# Calculated volume per atom, density and formation energy of crystals of space group P4mm

Given: the volume per atom, density and formation energy of 10 crystals of space group P4mm, as calculated with r2SCAN+rVV10 in VASP 6.6.1. Only the mean atomic mass is taken from the formula. The calculations do not supply it.

\begin{tabular}{lrrrr}
\hline
crystal & volume per atom (Å³) & mean atomic mass (u) & density (g/cm³) & formation energy (eV/atom) \\
\hline
LiNbSe3 & 29.0 & 67 & 3.851 & -0.7286 \\
CdSnS2 & 24.5 & 74 & 5.011 & -0.3877 \\
ZnGeSe2 & 23.7 & 74 & 5.189 & -0.0815 \\
GeSnSe2 & 26.0 & 87 & 5.572 & -0.1335 \\
Zn2CdSn3O6 & 16.6 & 58 & 5.779 & -1.2018 \\
ZnCdGeO3 & 14.1 & 50 & 5.866 & -0.9860 \\
CdSnSe2 & 27.3 & 97 & 5.915 & -0.2915 \\
CdSnBr2O2 & 19.3 & 70 & 6.079 & -1.1906 \\
CdSnTe2 & 32.9 & 122 & 6.128 & -0.0674 \\
CdSnO2 & 16.5 & 66 & 6.601 & -1.1681 \\
\hline
\end{tabular}

As a tendency, the mean atomic mass is higher where the formation energy is higher. ZnGeSe2 breaks this tendency: its formation energy is higher than that of CdSnSe2 (-0.0815 eV/atom against -0.2915 eV/atom), yet its mean atomic mass is lower (74 u against 97 u).